The following table gives calculated values of effective hole mass and lattice parameter a for 7 crystals of space group R32 that contain nitrogen. The calculations were carried out in VASP 6.6.1 at the r2SCAN+rVV10 level.

| crystal | hole mass (mₑ) | a (Å) |
|---|---|---|
| Sc5BN6 | 0.695 | 6.0188 |
| Ga6AsN5 | 0.263 | 5.7823 |
| Al6AsN5 | 0.358 | 5.6690 |
| B6AsN5 | 0.448 | 4.6055 |
| B3PN2 | 0.855 | 4.4329 |
| B3AsN2 | 1.017 | 4.4180 |
| B3SbN2 | 1.500 | 4.3902 |

The lattice parameter a of Sc5BN6, 6.0188 Å, is the largest in the set, whereas that of B3SbN2, 4.3902 Å, is the smallest. On the whole, the lattice parameter a is smaller where the effective hole mass is larger, even if not every pair of crystals follows this pattern. One pair that departs from this trend is Sc5BN6 and Al6AsN5. Although the effective hole mass of Sc5BN6 is larger (0.695 mₑ compared with 0.358 mₑ), its lattice parameter a of 6.0188 Å is larger than the 5.6690 Å found for Al6AsN5.